The density of states near the Fermi level and defect formation energy of point defects in crystals that contain nickel

Calculations with PBEsol in VASP 6.6.1 supplied the density of states near the Fermi level and defect formation energy of the 13 point defects in crystals that contain nickel shown in the table.

| crystal | crystal structure | defect | DOS within 0.4 eV of the Fermi level (states/eV per atom) | defect formation energy (eV) |
|---|---|---|---|---|
| Co2NiSi6 | P-3m1 | Si-on-Co antisite, cell of 36 atoms | 0.23 | 3.132 |
| Ni3PtSi4 | Pm | Si-on-Ni antisite (site 3 of 3), cell of 32 atoms | 0.32 | 2.827 |
| NiSi2 | I4/mcm | Ni-on-Si antisite, +0.8% biaxial strain in the (001) plane, cell of 24 atoms | 0.33 | 0.601 |
| Al5Ni2 | C2/m | Al vacancy (next to 8 Al and 5 Ni), cell of 27 atoms | 0.36 | 0.384 |
| NiSi | P2_13 | H interstitial, cell of 33 atoms | 0.37 | 1.389 |
| AlNiCu2 | F-43m | Cu vacancy (next to 4 Cu and 4 Ni), cell of 31 atoms | 0.42 | 1.308 |
| Al2CoNi | Pmma | Al-on-Ni antisite, cell of 32 atoms | 0.48 | 1.588 |
| Ni2AsP | P-6m2 | Ni interstitial, cell of 37 atoms | 0.50 | 0.495 |
| NiPdP | P-62m | Ni-on-Pd antisite, cell of 27 atoms | 0.55 | 0.030 |
| Ni3S4 | Fd-3m | Ni vacancy (4-fold site), cell of 27 atoms | 0.57 | 0.430 |
| NiS2 | Pa-3 | S vacancy, cell of 23 atoms | 0.70 | 0.580 |
| Ti6Ni16Ge7 | Fm-3m | Ge vacancy (site 2 of 2), cell of 28 atoms | 0.75 | 2.542 |
| LaNi5 | P6/mmm | La vacancy, cell of 35 atoms | 1.22 | 4.899 |

The La vacancy in LaNi5 shows the highest density of states near the Fermi level in the table (1.22 states/eV per atom), while the Si-on-Co antisite in Co2NiSi6 shows the lowest density of states near the Fermi level (0.23 states/eV per atom). The table shows no clear relation between the defect formation energy and the density of states near the Fermi level. A mean density of states near the Fermi level of 0.31 states/eV per atom applies to the 4 crystals that contain silicon, while the rest average 0.62 states/eV per atom. The defects considered carry no charge, and the reference for their energies is exchange of atoms with the pure elements.